The table lists the formation energy and volume per atom of 8 crystals that contain aluminium, calculated with r2SCAN in the unnamed code.

| crystal | formation energy (eV/atom) | volume per atom (Å³) |
|---|---|---|
| TiAl2O5 (Cmcm) | −3.30 | 10.15 |
| Ta3Al5 (P4/mmm) | −0.28 | 16.15 |
| ScAlO3 (I4/mcm) | −3.39 | 9.34 |
| Ti4AlRu5 (P4/mmm) | −0.86 | 14.20 |
| Al3Ga2InP6 (Pm) | −0.60 | 21.25 |
| Ti2AlPt (P3m1) | −0.48 | 16.03 |
| NbAlO4 (Pbcn) | −3.08 | 10.03 |
| La2Al2InSb (Imm2) | −0.69 | 27.17 |

- The volume per atom is largest for La2Al2InSb and smallest for ScAlO3, at 27.17 Å³ and 9.34 Å³ respectively.
- The table shows a broad positive relation between volume per atom and formation energy: a larger volume per atom usually accompanies a higher formation energy.
- The trend does not hold for La2Al2InSb relative to Ta3Al5: volume per atom 27.17 Å³ against 16.15 Å³, formation energy −0.69 eV/atom against −0.28 eV/atom. The crystal with the larger volume per atom thus has the lower formation energy.
- For the 3 members that contain oxygen, the mean volume per atom is 9.84 Å³. For all other members it is 18.96 Å³.